Crystals that contain oxygen: mean nearest-neighbour distance and density

Listed here are 7 crystals that contain oxygen together with their mean nearest-neighbour distance and density. The values were computed with PET-MAD-S 1.6 in UPET 0.3.1. Unlike the other columns, the mean atomic mass was not calculated but derived from the formula.

| crystal | mean nearest-neighbour distance (Å) | density (g/cm³) | mean atomic mass (u) |
|---|---|---|---|
| Li4Ti2SiGeO10 (P-4m2) | 1.771 | 3.413 | 21.34 |
| CaZrO3 (cubic perovskite) | 2.224 | 4.297 | 35.86 |
| Cs2O (Pnnm) | 2.843 | 4.828 | 93.94 |
| BaZnSeO (Pm) | 2.247 | 5.522 | 74.42 |
| TaVO5 (P4/nmm) | 1.738 | 5.622 | 44.56 |
| TaVO5 (P2_1/m) | 1.786 | 5.739 | 44.56 |
| K2TaNbO6 (P4mm) | 2.102 | 5.759 | 44.80 |

The largest mean nearest-neighbour distance in the table is that of Cs2O, at 2.843 Å, and the smallest is that of TaVO5 (P4/nmm), at 1.738 Å. The data show that a higher mean atomic mass is usually found alongside a larger mean nearest-neighbour distance. One departure from this concerns CaZrO3 and TaVO5 (P4/nmm). Although the mean nearest-neighbour distance of CaZrO3 is larger, at 2.224 Å against 1.738 Å, its mean atomic mass is lower, at 35.86 u against 44.56 u. A nearly equal mean nearest-neighbour distance (2.224 Å for CaZrO3, 2.247 Å for BaZnSeO) does not bring an equal mean atomic mass here: the values are 35.86 u and 74.42 u.